None of the values in this table are measured. The distance to the site's neighbours, maximum gap near the Fermi level and change in volume per atom of these 9 point defects in crystals that contain carbon come from PBEsol calculations carried out in VASP.

| crystal | crystal structure | defect | mean distance to neighbours (Å) | max. gap near the Fermi level (eV) | change in volume (%) |
|---|---|---|---|---|---|
| CsY2AsC | P4mm | Si-doped, cell of 30 atoms | 2.817 | 0.348 | 4.5 |
| NaC | I4_1/acd | 12.5% Sr | 2.704 | 2.953 | 3.2 |
| TiSiC2 | R3m | 3.85% P | 2.273 | 1.135 | 2.1 |
| Si2PbC3 | P3m1 | Ga-doped, cell of 36 atoms | 2.068 | 0.236 | 0.9 |
| Si4SnC5 | P3m1 | 6.67% N | 1.941 | 0.579 | −0.8 |
| SiC | I-4m2 | N-doped, +1% biaxial strain in the (001) plane, cell of 54 atoms | 1.922 | 1.029 | −0.4 |
| Si7SnC8 | R3m | 4.76% P | 1.836 | 0.349 | −0.3 |
| Si5SnC6 | Cm | B-doped, cell of 36 atoms | 1.784 | 1.849 | −1.8 |
| SiCO4 | I4_1md | 25% Ga | 1.736 | 2.192 | −0.6 |

If we sort the table by change in volume per atom, Si-doped CsY2AsC comes out on top with 4.5 % and B-doped Si5SnC6 at the bottom with −1.8 %. In most cases, going to a crystal with a larger distance to the site's neighbours also brings a larger change in volume per atom. The tendency does not hold everywhere. Take Si4SnC5 with 6.67% N and Si7SnC8 with 4.76% P: Si4SnC5 with 6.67% N has the larger distance to the site's neighbours, 1.941 Å against 1.836 Å, but its change in volume per atom of −0.8 % is smaller than the −0.3 % of Si7SnC8 with 4.76% P.